The table lists the quasiparticle mass enhancement and maximum instantaneous d-shell moment of 7 crystals of space group I4/mmm that contain tungsten, calculated with PBEsol+DMFT in w2dynamics. The geometries come from an earlier relaxation with r2SCAN. DMFT describes the paramagnet at 600 K. The mean atomic mass in the table is not a result of the calculations. It follows directly from the chemical formula.

| crystal | mass enhancement | max. instantaneous moment of a d shell (μB) | mean atomic mass (u) |
|---|---|---|---|
| Pd2W | 1.0 | 0.83 | 132.2 |
| Ti2TaW5 | 1.0 | 1.59 | 149.5 |
| TaW5Mo2 | 1.0 | 1.72 | 161.5 |
| Nb2W | 1.1 | 1.72 | 123.2 |
| W2Mo3 | 1.1 | 1.73 | 131.1 |
| VW2 | 1.1 | 1.78 | 139.5 |
| V2W | 1.2 | 1.85 | 95.2 |

The largest maximum instantaneous d-shell moment in the table belongs to V2W, at 1.85 μB, and the smallest maximum instantaneous d-shell moment to Pd2W, at 0.83 μB. In most cases, the crystals with the larger quasiparticle mass enhancement also have the larger maximum instantaneous d-shell moment.